Below are 18 crystals that contain phosphorus. Their formation energy and isotopically pure lattice thermal conductivity at 300 K come from calculations with PET-OMat-S+D3(BJ) in UPET. The mean atomic mass follows from the formula alone. It is not a result of the calculations.

\begin{tabular}{lrrr}
\hline
crystal & formation energy (eV/atom) & mean atomic mass (u) & lattice thermal conductivity at 300 K, single isotopes (W/(m K)) \\
\hline
Al2InP2N (Imm2) & -0.5508 & 41 & 25.5 \\
Al3InP4 (I-42m) & -0.4813 & 40 & 24.9 \\
LiZnPS4 (I-4) & -0.7609 & 33 & 3.8 \\
Al2InAsP2 (Imm2) & -0.4037 & 51 & 23.4 \\
AlGa2AsP2 (Cm) & -0.4155 & 51 & 30.4 \\
In4AsP3 (P-43m) & -0.1772 & 78 & 38.0 \\
In5AsP4 (Imm2) & -0.1802 & 77 & 32.2 \\
Al2GaP2N (I-4m2) & -0.6267 & 33 & 30.3 \\
Al5AsP4 (Imm2) & -0.5424 & 33 & 40.9 \\
RbCdP (P4/nmm) & -0.3411 & 76 & 2.8 \\
GaP (zinc blende) & -0.4047 & 50 & 125.2 \\
CsZnP (P-6m2) & -0.3907 & 76 & 3.7 \\
CuSi2P3 (Imm2) & -0.2125 & 35 & 21.3 \\
Ga5AsP4 (Imm2) & -0.3783 & 55 & 42.9 \\
Ga3InP4 (P-43m) & -0.3305 & 56 & 53.1 \\
BaMg2P2 (P-3m1) & -0.9494 & 50 & 6.5 \\
In4BiP3 (P-43m) & -0.0514 & 95 & 6.8 \\
CsCdP (P4/nmm) & -0.3537 & 92 & 2.1 \\
\hline
\end{tabular}

In the table, the isotopically pure lattice thermal conductivity at 300 K ranges from 2.1 W/(m K) for CsCdP to 125.2 W/(m K) for GaP. So GaP has the highest isotopically pure lattice thermal conductivity at 300 K and CsCdP the lowest isotopically pure lattice thermal conductivity at 300 K. There is no clear trend between mean atomic mass and isotopically pure lattice thermal conductivity at 300 K in this set of crystals.

These results say nothing about whether the crystals can be made. Some of them exist only on paper.